We consider 17 crystals of the NiAs type. Their density and volume per atom were calculated with VASP 6.6.1 at the PBE level and are listed below. The mean atomic mass follows from the formula and is therefore not a calculated result.

```
crystal,mean atomic mass (u),density (g/cm³),volume per atom (Å³)
RbBr,82.69,3.17,43.35
CsH,66.96,3.34,33.33
SbBr,100.83,6.27,26.70
HgSe,139.78,9.28,25.00
CdSe,95.69,6.61,24.05
CuI,95.22,6.62,23.90
AgCl,71.66,5.36,22.21
CdS,72.23,5.66,21.19
ReSb,153.99,12.37,20.67
ZnSe,72.18,6.12,19.57
ScS,38.51,3.52,18.15
PtGe,133.86,12.68,17.53
GaP,50.35,4.82,17.35
MgW,104.07,9.99,17.29
GaMo,82.84,8.04,17.11
CuW,123.69,12.89,15.94
NaF,20.99,2.65,13.13
```

On the whole, the crystals with the higher density are also those with the higher mean atomic mass. Not every pair follows this pattern. For AgCl the density is 5.36 g/cm³ and for RbBr it is 3.17 g/cm³, so AgCl has the higher density, yet the mean atomic mass of AgCl, 71.66 u, is lower than the 82.69 u of RbBr.

The volume per atom of RbBr is 43.35 Å³, whereas that of AgCl is 22.21 Å³. This difference outweighs the heavier atoms of RbBr and makes it the less dense crystal. Likewise, GaMo has a higher density than SbBr, 8.04 g/cm³ as opposed to 6.27 g/cm³, but its mean atomic mass of 82.84 u is lower than that of SbBr, which is 100.83 u. The lower density of SbBr despite its heavier atoms is explained by its larger volume per atom, 26.70 Å³ compared with 17.11 Å³ for GaMo. Of the crystals listed, CuW has the highest density, 12.89 g/cm³, and NaF the lowest, 2.65 g/cm³. Along ZnSe 6.12 g/cm³, CdSe 6.61 g/cm³, HgSe 9.28 g/cm³, where one element descends its group, the density rises steadily.